**Minimum direct gap and effective hole mass of crystals that contain niobium**

In the table below, 10 crystals that contain niobium are listed together with their minimum direct gap and effective hole mass, which were calculated with PBE using VASP.

```json
[
  {"crystal": "Nb2MnCoSb2", "structure": "R3m", "minimum direct gap (eV)": 0.302, "hole mass (mₑ)": 0.6},
  {"crystal": "TaNbH2O6", "structure": "R-3", "minimum direct gap (eV)": 2.625, "hole mass (mₑ)": 0.8},
  {"crystal": "NbTl6AsSe8", "structure": "P-43m", "minimum direct gap (eV)": 1.156, "hole mass (mₑ)": 1.1},
  {"crystal": "TaNbAg2S6", "structure": "Pmc2_1", "minimum direct gap (eV)": 0.459, "hole mass (mₑ)": 1.1},
  {"crystal": "SrLi2Nb2O7", "structure": "I4/mmm", "minimum direct gap (eV)": 2.031, "hole mass (mₑ)": 1.7},
  {"crystal": "YbNbO4", "structure": "Cmmm", "minimum direct gap (eV)": 2.328, "hole mass (mₑ)": 2.3},
  {"crystal": "Na2TaNbO6", "structure": "C2", "minimum direct gap (eV)": 3.932, "hole mass (mₑ)": 2.4},
  {"crystal": "Cs4NbBiBr12", "structure": "R-3m", "minimum direct gap (eV)": 0.523, "hole mass (mₑ)": 2.6},
  {"crystal": "Cs4NbBiCl12", "structure": "P-3m1", "minimum direct gap (eV)": 0.903, "hole mass (mₑ)": 3.1},
  {"crystal": "NbSbO5", "structure": "Cc", "minimum direct gap (eV)": 2.112, "hole mass (mₑ)": 3.5}
]
```

Within this table, the minimum direct gap gives no clear indication of the effective hole mass.